Crystals of two elements: longitudinal speed of sound, shear modulus and mean nearest-neighbour distance

Here are 10 crystals of two elements. Their longitudinal speed of sound, shear modulus and mean nearest-neighbour distance were calculated with PBEsol in VASP.

| crystal | structure | longitudinal speed of sound (km/s) | shear modulus (GPa) | mean nearest-neighbour distance (Å) |
|---|---|---|---|---|
| SiC | R-3m | 11.65 | 159.7 | 1.7509 |
| AgIr3 | P4/mmm | 4.87 | 137.5 | 2.6825 |
| PdAs2 | C2/c | 4.48 | 43.1 | 2.4251 |
| SrGe2 | CdI2 type | 4.17 | 29.8 | 2.7550 |
| ZnTe | P6_222 | 3.85 | 29.1 | 2.6638 |
| InTe | Immm | 3.44 | 24.8 | 2.9127 |
| CdS | P6_3mc | 4.20 | 17.6 | 2.5253 |
| Li3Ag | P6_3/mmc | 3.76 | 14.2 | 2.7660 |
| ZnTe | NiAs type | 3.39 | 12.6 | 2.8392 |
| BaO | zinc blende | 3.65 | 9.8 | 2.5371 |

InTe tops the table in mean nearest-neighbour distance with 2.9127 Å, while SiC sits at the bottom with 1.7509 Å. Where the mean nearest-neighbour distance is larger, the longitudinal speed of sound is mostly lower. SrGe2 breaks the pattern relative to BaO, with a larger mean nearest-neighbour distance (2.7550 Å vs 2.5371 Å) but a higher longitudinal speed of sound (4.17 km/s vs 3.65 km/s). AgIr3 is likewise an exception. Compared with CdS, it has the larger mean nearest-neighbour distance (2.6825 Å against 2.5253 Å), while its longitudinal speed of sound (4.87 km/s) is higher than that of CdS (4.20 km/s).